The table below lists the band gap, lattice parameter c and mean nearest-neighbour distance of 7 crystals of space group I-42m that contain nitrogen, calculated with PBEsol in Quantum ESPRESSO.

<table>
<tr><th>crystal</th><th>band gap (eV)</th><th>c (Å)</th><th>mean nearest-neighbour distance (Å)</th></tr>
<tr><td>Al2GaAsN4</td><td>0.0</td><td>9.1136</td><td>1.947</td></tr>
<tr><td>Al2GaPN4</td><td>0.0</td><td>7.7727</td><td>1.813</td></tr>
<tr><td>Ga3InN4</td><td>1.0</td><td>9.1989</td><td>1.975</td></tr>
<tr><td>Al2GaInN4</td><td>1.9</td><td>9.0520</td><td>1.944</td></tr>
<tr><td>Ga3AlN4</td><td>2.3</td><td>8.9341</td><td>1.913</td></tr>
<tr><td>Al2GaBN4</td><td>3.0</td><td>8.3194</td><td>1.722</td></tr>
<tr><td>GaAl3N4</td><td>3.3</td><td>8.8106</td><td>1.900</td></tr>
</table>

Ga3InN4 tops the table for mean nearest-neighbour distance with 1.975 Å, while Al2GaBN4 comes last with 1.722 Å. Sorting the table by mean nearest-neighbour distance shows the lattice parameter c generally increasing as well, with some exceptions. For Al2GaPN4 and Al2GaBN4 the pattern is reversed: Al2GaPN4 has the larger mean nearest-neighbour distance (1.813 Å vs 1.722 Å) but the smaller lattice parameter c (7.7727 Å vs 8.3194 Å). Band gaps calculated with PBEsol are usually smaller than measured ones. Whether each of these crystals can be made is not something this type of calculation can establish, and some exist only on paper.